Overview of hydrogen interstitials with calculated maximum gap near the Fermi level and maximum atomic spin moment

The table lists the maximum gap near the Fermi level and maximum atomic spin moment of 13 hydrogen interstitials, calculated with HSE06 in VASP. All calculations use structures relaxed beforehand with r2SCAN.

```
crystal     crystal structure                            defect  max. gap near the Fermi level (eV)  max. spin moment of an atom (μB)
Al2InSbAs2               Imm2  H interstitial, cell of 31 atoms                                0.99                             0.040
AlAs                 wurtzite  H interstitial, cell of 37 atoms                                2.06                             0.072
MgCdSe2                  P3m1  H interstitial, cell of 37 atoms                                1.61                             0.154
ScAsO4               I4_1/amd  H interstitial, cell of 37 atoms                                2.34                             0.254
CaI2                     Pnnm  H interstitial, cell of 25 atoms                                2.23                             0.255
NaHS                   P2_1/m  H interstitial, cell of 37 atoms                                1.92                             0.312
Tl2HgSiTe4              I-42m  H interstitial, cell of 33 atoms                                0.42                             0.334
WO3                 ReO3 type  H interstitial, cell of 33 atoms                                1.12                             0.389
Ta2O5                    C2/c  H interstitial, cell of 29 atoms                                4.02                             0.489
HfTiO4                     Pc  H interstitial, cell of 25 atoms                                3.11                             0.619
MgNiO3                    R-3  H interstitial, cell of 41 atoms                                2.53                             0.881
Mn2O3                    Ia-3  H interstitial, cell of 41 atoms                                0.33                             3.877
NbFeO4                   P2/c  H interstitial, cell of 25 atoms                                1.81                             4.241
```

The maximum atomic spin moment does not follow the maximum gap near the Fermi level in any clear way here.